**Crystals with the zinc-blende structure and their calculated shear modulus and lattice parameter a**

For 11 crystals with the zinc-blende structure we calculated the shear modulus and lattice parameter a with PBE+D3(BJ) in CP2K 2026.2, and the table collects the results.

| crystal | shear modulus (GPa) | a (Å) |
|---|---|---|
| AgBr | 1.8 | 6.224 |
| CdTe | 12.4 | 6.534 |
| CdSe | 13.8 | 6.144 |
| InBi | 13.9 | 6.781 |
| CdS | 15.8 | 5.892 |
| InP | 31.0 | 5.908 |
| AlP | 48.8 | 5.453 |
| InN | 50.5 | 5.037 |
| GaP | 52.6 | 5.456 |
| SnC | 88.4 | 5.076 |
| AlN | 123.3 | 4.365 |

As a rough pattern, crystals with a higher shear modulus tend to have a smaller lattice parameter a, though not every pair follows it. InBi and AgBr go against the trend. InBi has the higher shear modulus of the two (13.9 GPa versus 1.8 GPa), but its lattice parameter a of 6.781 Å is larger than the 6.224 Å we get for AgBr.